### Crystals that contain nitrogen: computed elastic constant C11, elastic constant C12, elastic constant C33 and elastic constant C13

In the following table, 11 crystals that contain nitrogen are compared by their elastic constant C11, elastic constant C12, elastic constant C33 and elastic constant C13, each value calculated with PET-OMat-S in UPET 0.3.1. It should be kept in mind that such calculations say nothing about whether every one of these crystals can be made. Some exist only on paper.

| crystal | C11 (GPa) | C12 (GPa) | C33 (GPa) | C13 (GPa) |
|---|---|---|---|---|
| BaNa2IN (P4/mmm) | 45.30 | 21.3 | 53.25 | 11 |
| GaAlN2 (P4/mmm) | 480.09 | 9.1 | 336.90 | 149 |
| Ti4CN2 (I4/mmm) | 424.59 | 116.8 | 393.99 | 116 |
| Y2Sc2GaN5 (R3m) | 316.06 | 128.3 | 353.53 | 81 |
| YSc7N8 (P4/mmm) | 383.00 | 75.9 | 366.57 | 97 |
| Cr4MoN5 (P-6m2) | 587.06 | 217.8 | 856.76 | 186 |
| Sc5C3N (P6_3mc) | 168.59 | 112.0 | 167.54 | 83 |
| Y2CN (R-3m) | 219.54 | 94.3 | 235.00 | 79 |
| Zr4Ta2CN5 (P3m1) | 389.15 | 123.9 | 478.87 | 170 |
| Ba3AgN (P6_3/mmc) | 31.37 | 16.3 | 48.96 | 4 |
| AlIn2N3 (P3m1) | 233.69 | 86.8 | 291.02 | 74 |

A tendency can be seen for the elastic constant C13 to be higher in crystals whose elastic constant C11 is higher. For AlIn2N3 and Sc5C3N the tendency does not hold. With 233.69 GPa, the elastic constant C11 of AlIn2N3 is higher than the 168.59 GPa of Sc5C3N, yet its elastic constant C13, 74 GPa, is lower than 83 GPa.